Below are calculated values of the product of resistivity and mean free path, minimum optical phonon frequency and electron mean free path at 300 K for 6 crystals that contain carbon, obtained with PBEsol in the unnamed plane-wave code.

| crystal | structure | resistivity × mean free path (×10⁻¹⁶ Ω m²) | min. optical phonon at Γ (cm⁻¹) | electron mean free path at 300 K (nm) |
|---|---|---|---|---|
| HfTiC | Cmmm | 13.44 | 68.7 | 5.65 |
| TiWC | I-4m2 | 15.12 | 120.5 | 3.66 |
| TaNb2C3 | P-3m1 | 7.83 | 125.3 | 4.25 |
| Hf2TiC3 | P-3m1 | 25.14 | 125.6 | 20.36 |
| V2GeC | R3m | 10.86 | 146.8 | 6.08 |
| TiMo2CN2 | P-6m2 | 18.37 | 190.5 | 9.12 |

The minimum optical phonon frequency and the electron mean free path at 300 K broadly rise together: a higher minimum optical phonon frequency usually comes with a longer electron mean free path at 300 K. A counterexample is TiWC, whose minimum optical phonon frequency (120.5 cm⁻¹) is higher than that of HfTiC (68.7 cm⁻¹) but whose electron mean free path at 300 K (3.66 nm) is shorter than the value for HfTiC (5.65 nm). TaNb2C3 and Hf2TiC3 have nearly the same minimum optical phonon frequency (125.3 cm⁻¹ and 125.6 cm⁻¹), yet their electron mean free path at 300 K differs clearly, 4.25 nm against 20.36 nm.